Crystals of space group P3m1: elastic constant C11 and mean nearest-neighbour distance

This table gathers calculated elastic constant C11 and mean nearest-neighbour distance for 14 crystals of space group P3m1. The calculations were done in UPET with PET-OMat-S.

| crystal | C11 (GPa) | mean nearest-neighbour distance (Å) |
|---|---|---|
| NbVN2 | 244.8 | 1.933 |
| Hf2CrCN2 | 462.2 | 2.173 |
| HfNb3Mo2C3 | 380.7 | 2.175 |
| NbW3CN3 | 604.1 | 2.185 |
| ZrNb5CN5 | 512.8 | 2.223 |
| ZrNb2MoN4 | 422.2 | 2.235 |
| Co6Ni2SiGe3 | 286.4 | 2.356 |
| EuGeP2 | 40.9 | 2.460 |
| La2AsN | 54.0 | 2.546 |
| Cd3SeS2 | 77.0 | 2.588 |
| MgZnGa2Ge2 | 65.5 | 2.727 |
| CdHgSnSe3 | 34.1 | 2.740 |
| NaMgGa2Ge2 | 66.2 | 2.767 |
| CdSnPbS3 | 80.5 | 2.855 |

The elastic constant C11 and the mean nearest-neighbour distance mostly move in opposite directions here. CdSnPbS3 and EuGeP2 go against this. Although CdSnPbS3 has the higher elastic constant C11 of the two, 80.5 GPa against 40.9 GPa, its mean nearest-neighbour distance is larger, 2.855 Å against 2.460 Å. The tendency does not hold for ZrNb5CN5 and NbVN2 either. The elastic constant C11 is higher for ZrNb5CN5 (512.8 GPa) than for NbVN2 (244.8 GPa), but the mean nearest-neighbour distance of ZrNb5CN5 is larger, 2.223 Å as opposed to 1.933 Å. Among the crystals that contain carbon, 4 in all, the mean elastic constant C11 is 489.9 GPa, while the remaining crystals average 137.2 GPa. The highest elastic constant C11 belongs to NbW3CN3 (604.1 GPa). The lowest elastic constant C11 belongs to CdHgSnSe3 (34.1 GPa).